Using LDA in VASP 6.6.1, we calculated the mean nearest-neighbour distance and band gap of 11 crystals of space group Amm2 that contain oxygen, which the table below summarizes.

\begin{tabular}{lrr}
\hline
crystal & mean nearest-neighbour distance (Å) & band gap (eV) \\
\hline
YCuS2O8 & 1.561 & 2.1 \\
YAuS2O8 & 1.578 & 1.5 \\
YAgS2O8 & 1.602 & 2.7 \\
TiWO5 & 1.874 & 0.0 \\
Li2TaNbO6 & 1.883 & 3.3 \\
ZrHf2GeO8 & 1.949 & 2.7 \\
NbAlPb2O6 & 2.033 & 1.2 \\
Hf2SnPbO6 & 2.057 & 2.2 \\
Sr2LuNbO6 & 2.068 & 1.7 \\
Sr2LaNbO6 & 2.071 & 1.8 \\
Sr3ZrHfTiO9 & 2.101 & 2.6 \\
\hline
\end{tabular}

The band gap is largest for Li2TaNbO6 (3.3 eV) and smallest for TiWO5 (0.0 eV). Ordering the crystals by mean nearest-neighbour distance does not produce a recognizable trend in the band gap. Along the series YCuS2O8 2.1 eV, YAgS2O8 2.7 eV, YAuS2O8 1.5 eV, the band gap changes direction as the element moves down its group. TiWO5 and Li2TaNbO6 have nearly the same mean nearest-neighbour distance (1.874 Å and 1.883 Å) but clearly different values of the band gap (0.0 eV and 3.3 eV).